Below are 21 films that contain oxygen. Their net spin moment per atom and band gap were computed at the r2SCAN level with the unnamed plane-wave code.

| crystal | crystal structure | film | net moment per atom (μB) | band gap (eV) |
|---|---|---|---|---|
| SrCoGe2O6(001) | C2/c | 10.5 Å | 0.300 | 1.7 |
| MgVO3(010) | Cmcm | 10.1 Å | 0.200 | 1.6 |
| Ba2CuP2O8(001) | C2/m | 6.6 Å | 0.077 | 1.4 |
| Sr2FeO3(010) | Immm | 7.6 Å | 0.667 | 0.5 |
| NbVO4(110) | I4_1md | 7.0 Å | 0.333 | 0.5 |
| NbNiO4(001) | P2/c | 7.5 Å | 0.167 | 0.4 |
| Mg4VO5(001) | I4/m | 6.4 Å | 0.300 | 0.4 |
| Ca3V3S2O7(100) | – | 8 Å, S at the surface | 0.200 | 0.0 |
| HfVO4(010) | Cmmm | 9.9 Å | 0.167 | 0.0 |
| Ba3IrSeO5(010) | – | 12 Å, Se at the surface | 0.200 | 0.0 |
| MgCuO3(0001) | R-3 | 4.6 Å | 0.200 | 0.0 |
| Nb2VWO8(010) | Cmm2 | 3.4 Å | 0.157 | 0.0 |
| CrAg2O2(10-10) | P-3m1 | 10.1 Å | 0.550 | 0.0 |
| Sr2CoCu2S2O2(100) | I4/mmm | 7.6 Å | 0.317 | 0.0 |
| Ba3IrSO5(010) | – | 12 Å, S at the surface | 0.200 | 0.0 |
| InMoO4(010) | Cmmm | 13.6 Å | 0.167 | 0.0 |
| Mn2ZnO6(10-10) | P-31m | 12.4 Å | 0.444 | 0.0 |
| Cr2CuAg3O4(10-10) | – | 10 Å, Cu at the surface | 0.558 | 0.0 |
| Nb2Cu3O8(010) | P-1 | 9.6 Å | 0.231 | 0.0 |
| Sr2VO4(001) | I4/mmm | 12.6 Å | 0.142 | 0.0 |
| Ca3V3Se2O7(100) | – | 8 Å, Se at the surface | 0.200 | 0.0 |

The largest net spin moment per atom in the table belongs to Sr2FeO3(010), at 0.667 μB. The smallest belongs to Ba2CuP2O8(001), at 0.077 μB. Plotting the band gap against the net spin moment per atom would give a scattered picture. In this table the two show no clear connection.